# Values of volume per atom, density and maximum zone-centre phonon frequency without LO shift for a set of crystals that contain magnesium

Below are the volume per atom, density and maximum zone-centre phonon frequency without LO shift of 10 crystals that contain magnesium. None of these numbers comes from experiment. They were all calculated in UPET 0.3.1 at the PET-OMat-S level. A word of caution. These calculations do not show whether a crystal can be made. Some of the crystals here exist only on paper.

```
crystal      structure  volume per atom (Å³)  density (g/cm³)  max. phonon at Γ, no LO shift (cm⁻¹)
MgSiN2             R3m                11.079              3.0                                1018.5
La4MgS6O        P6_3mc                22.480              4.9                                 359.6
Mg2PCl           P-6m2                22.946              2.1                                 321.7
MgHgS2             R3m                24.948              4.8                                 315.8
Mg2Zn2HgTe5        R3m                32.985              5.1                                 273.0
MgCdTeSe          Pmm2                31.738              4.5                                 254.3
ErMg         CsCl type                26.513              6.0                                 213.6
MgZn5Bi4         P-42m                29.473              6.7                                 192.7
Mg3Cu3Bi4        P-43m                27.553              6.6                                 183.2
Ac4MgHgGe2        R-3m                31.641              8.4                                 181.6
```

- Start with the extremes. Ac4MgHgGe2 has the highest density in the table, at 8.4 g/cm³. Mg2PCl has the lowest, at 2.1 g/cm³.
- A rough rule holds in this set. A higher density tends to come with a lower maximum zone-centre phonon frequency without LO shift. Treat it as a tendency only.
- Not every pair follows the trend. For La4MgS6O the density is 4.9 g/cm³ and the maximum zone-centre phonon frequency without LO shift is 359.6 cm⁻¹. For MgCdTeSe they are 4.5 g/cm³ and 254.3 cm⁻¹. So La4MgS6O has the higher density, but its maximum zone-centre phonon frequency without LO shift is higher.